Crystals that contain iridium compared by elastic constant C12, Grüneisen parameter and entropy at 298 K

Calculations with PBEsol in VASP 6.6.1 give the elastic constant C12, Grüneisen parameter and entropy at 298 K shown here. The set holds 8 crystals that contain iridium.

```
crystal      structure  C12 (GPa)  Grüneisen parameter at 300 K  entropy at 298 K (J/(K·mol of atoms))
IrSbS            P2_13      80.76                           1.4                                   27.9
CaIrSi3           I4mm      87.84                           1.5                                   27.6
Nb3Ir            Pm-3n     133.22                           1.6                                   33.2
NiIrSi4         P4/mmm     107.47                           1.7                                   23.4
Al3NiIrRu         P4mm     146.60                           1.8                                   25.2
LiIn2Ir        Heusler     106.35                           2.0                                   36.4
NiIrRu2          P-6m2     212.42                           2.2                                   30.6
SrIr2      cubic Laves     135.05                           2.9                                   43.5
```

Elastic constant C12 spans from 80.76 GPa for IrSbS to 212.42 GPa for NiIrRu2. So NiIrRu2 has the highest elastic constant C12 and IrSbS the lowest elastic constant C12. In most cases, the elastic constant C12 is higher when the Grüneisen parameter is larger. This is a tendency, not a law. One exception is LiIn2Ir compared with Nb3Ir. The Grüneisen parameter of LiIn2Ir is larger (2.0 against 1.6). Its elastic constant C12, 106.35 GPa, is still lower than the 133.22 GPa of Nb3Ir.